Using PET-OMAD-S in UPET 0.3.1, the volume per atom and elastic constant C12 were calculated for 17 crystals that contain cadmium, and the results are tabulated below.

| crystal | volume per atom (Å³) | C12 (GPa) |
|---|---|---|
| BaCd2Sb2 (P-3m1) | 31.416 | 26.3 |
| Cd2TeSe (P-4m2) | 31.103 | 27.2 |
| ZnCdSe2 (P-4m2) | 25.127 | 29.1 |
| LiCdBi (half-Heusler) | 26.148 | 29.4 |
| CdSnBiP (R3m) | 30.631 | 37.2 |
| Cd2PI (P3m1) | 30.942 | 38.2 |
| ZnCdSe2 (R3m) | 25.188 | 39.2 |
| Mg3CdSeS3 (R3m) | 23.904 | 43.7 |
| CdSe (wurtzite) | 28.156 | 44.7 |
| Cd2SeS (P3m1) | 26.403 | 47.4 |
| CdSnTeSe (P4/mmm) | 26.581 | 51.3 |
| LiCd2Ge (F-43m) | 19.087 | 57.8 |
| CdSe (NiAs type) | 22.655 | 58.2 |
| CdGeSbP (R3m) | 26.593 | 71.5 |
| Li2CdIr (F-43m) | 15.039 | 85.7 |
| ScCdGe (P6_3mc) | 19.148 | 96.0 |
| GaIn3Cd2O8 (R-3m) | 13.273 | 130.6 |

The largest volume per atom belongs to BaCd2Sb2 and the smallest volume per atom to GaIn3Cd2O8. As a tendency, a higher elastic constant C12 goes with a smaller volume per atom. CdSe (wurtzite) and ZnCdSe2 (P-4m2) run against this: CdSe (wurtzite) has the higher elastic constant C12 (44.7 GPa against 29.1 GPa), yet its volume per atom is larger, 28.156 Å³ against 25.127 Å³. Crystals that contain lithium (3 in the table) average 20.091 Å³ in volume per atom, and the rest 25.794 Å³.